Summary of density of states near the Fermi level, product of resistivity and mean free path and Drude plasma energy for crystals with the rock-salt structure

For 8 crystals with the rock-salt structure, the density of states near the Fermi level, product of resistivity and mean free path and Drude plasma energy were calculated with WC in FLEUR. The results are given in the following table. All crystal structures had been relaxed with PBE before the present calculations were made. The mean atomic mass is not a calculated result. It follows directly from the chemical formula.

```
crystal,mean atomic mass (u),DOS within 0.2 eV of the Fermi level (states/eV per atom),resistivity × mean free path (×10⁻¹⁶ Ω m²),Drude plasma energy (eV)
ScSe,62,0.6,9.6,5.9
ScSb,83,0.2,41.2,2.8
YS,60,0.5,10.0,6.7
ScS,39,0.5,8.8,6.5
YP,60,0.1,61.4,2.3
YSb,105,0.1,55.9,2.5
LuS,104,0.4,9.6,7.1
ScAs,60,0.1,41.1,2.9
```

The data indicate that Drude plasma energy and product of resistivity and mean free path tend to move in opposite directions. A higher Drude plasma energy is mostly accompanied by a smaller product of resistivity and mean free path. The tendency is not followed by YS and ScSe. Here YS has the higher Drude plasma energy, 6.7 eV compared with 5.9 eV, while its product of resistivity and mean free path of 10.0 ×10⁻¹⁶ Ω m² is larger than the value of 9.6 ×10⁻¹⁶ Ω m² for ScSe.